Films that contain scandium: electron affinity, minimum direct gap and ionisation energy

For 6 films that contain scandium, electron affinity, minimum direct gap and ionisation energy were calculated with PBEsol in CP2K, and the table gives the results. Before these calculations, all structures had been relaxed with r2SCAN.

\begin{tabular}{lrrrrr}
\hline
crystal & crystal structure & film & electron affinity (eV) & minimum direct gap (eV) & ionisation energy (eV) \\
\hline
ScNbO4(001) & P2/c & 10.1 Å & 3.8 & 3.0 & 6.9 \\
Sc4InN5(010) & Immm & 9.0 Å & 3.3 & 0.7 & 4.0 \\
Sc2HfGeO7(010) & Cm & 8.8 Å & 2.8 & 3.9 & 6.7 \\
YScN2(010) & C2/m & 9.9 Å & 2.6 & 0.7 & 3.2 \\
ScGaN2(11-20) & P3m1 & 8.4 Å & 2.6 & 1.8 & 4.3 \\
ScTaO4(010) & P-1 & 5.1 Å & 1.1 & 2.9 & 3.9 \\
\hline
\end{tabular}

Broadly, ionisation energy rises with minimum direct gap. The tendency fails for Sc2HfGeO7(010) and ScNbO4(001): minimum direct gap 3.9 eV against 3.0 eV, ionisation energy 6.7 eV against 6.9 eV. The crystal with the larger minimum direct gap, Sc2HfGeO7(010), has the lower ionisation energy. Split by whether they contain oxygen, the crystals give mean minimum direct gaps of 3.3 eV for the 3 that do and 1.1 eV for the others.